# Calculated bulk modulus, formation energy and shear modulus of crystals that contain germanium

We collect here the bulk modulus, formation energy and shear modulus of 13 crystals that contain germanium. Each value was computed with SevenNet-l3i5+D3(BJ) using SevenNet.

| crystal | structure | bulk modulus (GPa) | formation energy (eV/atom) | shear modulus (GPa) |
|---|---|---|---|---|
| Cs2GeI3Cl3 | R3m | 13.0 | -1.349 | 5 |
| Ti2GeO6 | C2 | 14.8 | -2.508 | 12 |
| Ge3SnSe4S4 | P1 | 17.6 | -0.317 | 8 |
| CdAg2GeSe4 | I-42m | 52.2 | -0.243 | 9 |
| Ti2NiPtGe2 | P-4m2 | 170.6 | -0.809 | 49 |
| Cd4SiGeO8 | P2/m | 172.5 | -1.540 | 55 |
| NbInGe2O8 | I-4m2 | 191.2 | -1.855 | 69 |
| CdGeO3 | R-3c | 192.4 | -1.422 | 64 |
| ZrHfGe2O8 | I-4m2 | 205.2 | -2.611 | 85 |
| Hf2GeSnO8 | Immm | 206.3 | -2.628 | 96 |
| Sc2TaNbGe4O16 | C2 | 210.5 | -2.386 | 73 |
| SiGeO4 | Cmmm | 258.0 | -2.214 | 157 |
| Si3GeO8 | P2/m | 269.6 | -2.465 | 174 |

Where the shear modulus is higher, the formation energy is usually lower. NbInGe2O8 runs against this tendency when compared with Ti2GeO6. Its shear modulus is higher, with 69 GPa as opposed to 12 GPa. Its formation energy, however, is higher, with -1.855 eV/atom as opposed to -2.508 eV/atom. CdAg2GeSe4 shows the highest formation energy in the table, with -0.243 eV/atom. Hf2GeSnO8 lies at the other end, with -2.628 eV/atom. Whether every crystal listed here can be synthesised is not settled by such calculations. Some are known only from theory.